This table shows the electron–phonon coupling constant, c-axis product of resistivity and mean free path, c-axis phonon-limited resistivity at 300 K and elastic constant C44 of 12 crystals that contain rhodium. None of the values is measured: all were calculated in the unnamed plane-wave code with PBEsol.

```
crystal   structure  electron–phonon coupling λ  c-axis product of resistivity and mean free path (×10⁻¹⁶ Ω m²)  c-axis phonon-limited resistivity at 300 K (μΩ cm)  C44 (GPa)
TiAl2Rh      P4/mmm                        0.49                                                           14.13                                               34.67      111.3
In2Rh        I4/mcm                        0.57                                                           14.71                                               22.75       48.5
In3Rh2        P-3m1                        0.42                                                           12.17                                               18.47       38.9
Ag2RhIr        P3m1                        0.31                                                           14.03                                               16.18       44.2
Cu2RhIr        P3m1                        0.31                                                            8.69                                               12.84       77.2
Al2CuRh3     P4/mmm                        0.19                                                           16.26                                               11.99      125.2
TaCo2Rh      P4/mmm                        0.20                                                            9.30                                               10.35      198.4
NbCo2Rh      P4/mmm                        0.22                                                            8.68                                               10.21      190.2
NbAlRh2      P4/mmm                        0.56                                                            8.31                                               10.07      133.7
AgRh3        P4/mmm                        0.25                                                            8.22                                                8.38      120.1
PtRhRu2      I4/mmm                        0.50                                                            3.72                                                7.44      237.3
PtRhIr2      I4/mmm                        0.43                                                            4.16                                                7.33      216.5
```

The elastic constant C44 ranges from 38.9 GPa for In3Rh2 to 237.3 GPa for PtRhRu2. If we compare the elastic constant C44 with the c-axis phonon-limited resistivity at 300 K, we see a general tendency for a higher elastic constant C44 to come with a lower c-axis phonon-limited resistivity at 300 K. TiAl2Rh and Ag2RhIr are one example that goes against this tendency. TiAl2Rh has the higher elastic constant C44 (111.3 GPa against 44.2 GPa), but its c-axis phonon-limited resistivity at 300 K is higher: 34.67 μΩ cm against 16.18 μΩ cm.